For 11 films with (11-20) faces we calculated the band gap and surface energy with PBEsol in Quantum ESPRESSO, and the results are gathered in the table below.

| crystal | crystal structure | film | band gap (eV) | surface energy (J/m²) |
|---|---|---|---|---|
| Ti(11-20) | P6/mmm | 11.3 Å | 0.000 | 2.3 |
| VN(11-20) | WC type | 8.1 Å | 0.000 | 3.7 |
| Cd2PI(11-20) | P3m1 | 6.5 Å | 1.536 | 0.3 |
| Ga2InCuO4(11-20) | P-6m2 | 7.5 Å | 0.000 | 1.2 |
| GePb(11-20) | P3m1 | 3.9 Å | 0.000 | 0.5 |
| BaAlSiH(11-20) | P3m1 | 6.5 Å | 0.000 | 1.0 |
| ZrWN2(11-20) | P-6m2 | 5.5 Å | 0.000 | 1.0 |
| Ga2AsN(11-20) | P3m1 | 7.1 Å | 0.605 | 0.1 |
| ZrTiN2(11-20) | R-3m | 4.7 Å | 0.000 | 3.0 |
| Na6BiSb(11-20) | P-6m2 | 10.7 Å | 0.288 | 0.4 |
| NaCoO2(11-20) | R-3m | 4.3 Å | 0.000 | 1.6 |

On the whole, the surface energy runs against the band gap: where the band gap is larger, the surface energy tends to be lower. One exception to this is Cd2PI(11-20), which has a larger band gap than Ga2AsN(11-20) (1.536 eV against 0.605 eV), yet its surface energy of 0.3 J/m² is higher than the 0.1 J/m² of Ga2AsN(11-20). The surface energy ranges from 0.1 J/m² for Ga2AsN(11-20) up to 3.7 J/m² for VN(11-20).